Crystals of two elements and their band gaps

The table holds calculated band gaps. It covers 7 crystals of two elements. The calculations used PBEsol+D3(BJ)+SOC in GPAW 26.7.0. A relaxation with PBEsol preceded these calculations. The mass column needs no calculation. The formula fixes it.

<table>
<tr><th>crystal</th><th>mean atomic mass (u)</th><th>band gap (eV)</th></tr>
<tr><td>InAs (rock salt)</td><td>95</td><td>0.00</td></tr>
<tr><td>LaAl2 (cubic Laves)</td><td>64</td><td>0.00</td></tr>
<tr><td>SnC (P6_3mc)</td><td>65</td><td>0.85</td></tr>
<tr><td>ZnTe (wurtzite)</td><td>96</td><td>0.94</td></tr>
<tr><td>AlAs (zinc blende)</td><td>51</td><td>1.23</td></tr>
<tr><td>GeO2 (rutile)</td><td>35</td><td>1.53</td></tr>
<tr><td>SiC (P6_3mc)</td><td>20</td><td>2.11</td></tr>
</table>

As a rule, the band gap is smaller where the mean atomic mass is higher. The rule is not strict. An exception: ZnTe has a higher mean atomic mass than LaAl2 (96 u against 64 u). Its band gap is larger all the same (0.94 eV against 0.00 eV). Compare InAs and ZnTe. Mean atomic mass: 95 u and 96 u. Band gap: 0.00 eV and 0.94 eV. Similar mean atomic mass, different band gap. PBEsol+D3(BJ)+SOC usually gives band gaps below the measured ones.